Table below has 6 crystals that contain iodine. Columns: minimum direct gap, minimum optical phonon frequency and mean nearest-neighbour distance. All values calculated with optB88-vdW in SIESTA.

| crystal | structure | minimum direct gap (eV) | min. optical phonon at Γ (cm⁻¹) | mean nearest-neighbour distance (Å) |
|---|---|---|---|---|
| BaIF | P4/nmm | 4.2 | 68.00 | 3.01 |
| PbI2 | R-3m | 2.3 | 17.43 | 3.28 |
| Mg4PI5 | P-62m | 1.4 | -124.35 | 2.70 |
| MgI2 | CdI2 type | 3.6 | 66.59 | 2.96 |
| BaI2 | R-3m | 3.9 | 26.64 | 3.47 |
| HfIN | R-3m | 2.1 | 61.64 | 2.46 |

Minimum optical phonon frequency and minimum direct gap tend to rise together here. There are exceptions. MgI2 and BaI2 go against this. Minimum optical phonon frequency: 66.59 cm⁻¹ for MgI2, 26.64 cm⁻¹ for BaI2. Minimum direct gap: 3.6 eV for MgI2, 3.9 eV for BaI2. So MgI2 has the higher minimum optical phonon frequency but the smaller minimum direct gap. The minimum direct gap of BaIF is the largest here, 4.2 eV. That of Mg4PI5 is the smallest, 1.4 eV. The table lists some phonon frequencies as negative. These are imaginary frequencies. They show that this form of the structure is not stable.